## Results for crystals of space group Imma: density and volume per atom

For 12 crystals of space group Imma, the density and volume per atom were computed at the CHGNet 0.3.0 level in the chgnet package and are listed here. The mean atomic mass was not a result of the calculations. It follows from the formula.

\begin{tabular}{lrrr}
\hline
crystal & density (g/cm³) & volume per atom (Å³) & mean atomic mass (u) \\
\hline
NiCuO4 & 4.571 & 11.3 & 31.04 \\
TiMnO3 & 4.649 & 10.8 & 30.16 \\
SrZrO3 & 5.232 & 14.4 & 45.37 \\
SrNbO3 & 5.609 & 13.5 & 45.70 \\
CdTiO3 & 6.028 & 11.5 & 41.65 \\
SrRuO3 & 6.260 & 12.6 & 47.34 \\
Co2RuO4 & 6.404 & 10.5 & 40.42 \\
YFeCu & 7.012 & 16.4 & 69.43 \\
CaBi2O4 & 7.153 & 17.3 & 74.58 \\
SrHfO3 & 7.495 & 13.9 & 62.82 \\
TiHgO3 & 8.394 & 11.7 & 59.29 \\
WMo & 14.463 & 16.1 & 139.90 \\
\hline
\end{tabular}

Of the crystals in the table, CaBi2O4 had the largest volume per atom (17.3 Å³) and Co2RuO4 the smallest volume per atom (10.5 Å³). Crystals with a larger volume per atom mostly had a higher mean atomic mass as well, though not in every case.

The trend did not hold for SrZrO3 and TiHgO3: SrZrO3 had the larger volume per atom (14.4 Å³, against 11.7 Å³ for TiHgO3), but its mean atomic mass, 45.37 u, was lower than that of TiHgO3, 59.29 u. Taking only the 3 crystals that contain titanium gave a mean volume per atom of 11.3 Å³. The other crystals averaged 14.0 Å³.